None of the values below were measured. The density and volume per atom of these 6 crystals that contain selenium were calculated with LDA in SIESTA. The mean atomic mass is not a result of the calculations. It follows directly from the chemical formula.

| crystal | mean atomic mass (u) | density (g/cm³) | volume per atom (Å³) |
|---|---|---|---|
| MgSe (rock salt) | 51.64 | 4.2 | 20.25 |
| Cu2Se (F-43m) | 68.69 | 7.9 | 14.49 |
| GeSe2 (I-42d) | 76.86 | 4.5 | 28.11 |
| SnSe2 (CdI2 type) | 92.22 | 6.2 | 24.71 |
| SnSe (Pnma) | 98.84 | 6.4 | 25.60 |
| PtSe2 (CdI2 type) | 117.67 | 9.7 | 20.11 |

By and large, the higher the density, the higher the mean atomic mass. Not every pair fits. With a density of 7.9 g/cm³, Cu2Se is ahead of SnSe2 at 6.2 g/cm³, but its mean atomic mass of 68.69 u is lower than the 92.22 u of SnSe2. Roomier packing explains it. In SnSe2 the volume per atom is 24.71 Å³, while in Cu2Se it is 14.49 Å³, so SnSe2 ends up less dense despite its heavier atoms. Looking at density alone, PtSe2 leads with 9.7 g/cm³, and MgSe trails with 4.2 g/cm³.